**Band gaps for a set of crystals that contain yttrium**

We calculated the band gaps of 14 crystals that contain yttrium with optB88-vdW, using VASP, and collected the results in the table below. All calculations start from structures relaxed with r2SCAN. Unlike the other columns, the mean atomic mass is simply worked out from the formula.

```
crystal	mean atomic mass (u)	band gap (eV)
Y2Si2O7 (C2/m)	31.45	4.9
YScO3 (Cm)	36.37	3.9
Y2TaNbO8 (P2)	48.30	3.6
La2YAl3O9 (P4/mmm)	39.44	3.3
Y2MgO4 (I4/mmm)	38.02	3.2
Y2HfTiO7 (Cm)	46.92	2.8
Na3Y3Se5S (Cm)	63.55	1.9
LaYSe3 (Pnma)	92.95	1.8
Y2Se3 (Immm)	82.95	1.3
YScIn2N4 (I-4m2)	52.44	1.1
Y3In2N5 (Immm)	56.64	0.9
Y2AlN3 (Immm)	41.14	0.7
Y2Re4SiGeC2 (Amm2)	104.74	0.0
YRe2GeC (Cmcm)	109.19	0.0
```

- Among the 6 crystals that contain oxygen, the mean band gap comes to 3.6 eV. The other crystals reach a mean of 1.0 eV.
- On the whole, the band gap goes down as the mean atomic mass goes up: where the mean atomic mass is higher, the band gap is mostly smaller.
- For Na3Y3Se5S against Y2AlN3 it works the other way: the higher mean atomic mass belongs to Na3Y3Se5S (63.55 u against 41.14 u), but the band gap of Na3Y3Se5S is larger (1.9 eV against 0.7 eV).